This table gives maximum gap near the Fermi level, distance to the site's neighbours and change in volume per atom for 8 point defects in crystals that contain selenium. The values are not measured. They were calculated with PBEsol, using the unnamed code.

```
crystal      crystal structure                                               defect  max. gap near the Fermi level (eV)  mean distance to neighbours (Å)  change in volume (%)
Ga2SeS2                 I4_1md                           Al-doped, cell of 30 atoms                               2.345                           2.3098                −0.147
ZnCd3SeS3                 Ima2                           Al-doped, cell of 32 atoms                               0.890                           2.3318                 1.169
Zn2SeS                    P3m1                           Li-doped, cell of 36 atoms                               1.656                           2.4104                −0.180
SrYCuSe3                  Cmcm                           Zn-doped, cell of 36 atoms                               1.002                           2.4445                 0.555
Zn6Te3SeS2                P31m                           Al-doped, cell of 36 atoms                               0.272                           2.4858                 1.032
CdSe                    Cmc2_1  12.5% As, −0.8% biaxial strain in the (11-20) plane                               0.349                           2.5738                −0.429
Zn3Cd3TeSe5               P3m1                           Au-doped, cell of 48 atoms                               0.376                           2.5769                 0.321
Bi2SeO2                 I4/mmm                            I-doped, cell of 25 atoms                               0.570                           3.5904                 3.072
```

Crystals with a larger distance to the site's neighbours mostly have a smaller maximum gap near the Fermi level. This is a tendency, not a strict rule. I-doped Bi2SeO2 and Al-doped Zn6Te3SeS2 do not follow this tendency. I-doped Bi2SeO2 has the larger distance to the site's neighbours (3.5904 Å against 2.4858 Å), but its maximum gap near the Fermi level is larger (0.570 eV against 0.272 eV). Among these crystals, the distance to the site's neighbours ranges from 2.3098 Å for Al-doped Ga2SeS2 to 3.5904 Å for I-doped Bi2SeO2.